Computed density of states near the Fermi level and work function of films with (100) faces

The table below lists density of states near the Fermi level and work function for 10 films with (100) faces, all calculated with PBEsol in GPAW. For the structures, we relied on a prior relaxation with PBE.

| crystal | crystal structure | film | DOS within 0.2 eV of the Fermi level (states/eV per atom) | work function (eV) |
|---|---|---|---|---|
| TaNbP2(100) | Imm2 | 10.0 Å | 0.51 | 4.686 |
| WMoSi4(100) | – | 9 Å, Mo at the surface | 0.47 | 4.378 |
| VO2(100) | P4_2/mnm | 4.6 Å | 0.42 | 5.544 |
| LiFeAs(100) | – | 8 Å, Li at the surface | 0.69 | 4.175 |
| Li3Be5In2As5(100) | – | 9 Å, In at the surface | 0.17 | 4.210 |
| NiGe(100) | Pnma | 5.4 Å | 0.68 | 4.532 |
| Ta5Ge2As3(100) | – | 9 Å, Ge at the surface | 0.64 | 4.683 |
| ZrTiSi2(100) | Pmn2_1 | 3.7 Å | 0.75 | 4.079 |
| TiTaSiGe(100) | Pmmn | 5.4 Å | 0.83 | 4.249 |
| Al2Cd(100) | I4/mmm | 9.1 Å | 0.37 | 3.983 |

At one end of the work function range we find VO2(100) with 5.544 eV, and at the other end Al2Cd(100) with 3.983 eV. For these crystals, the work function does not follow the density of states near the Fermi level in any consistent way.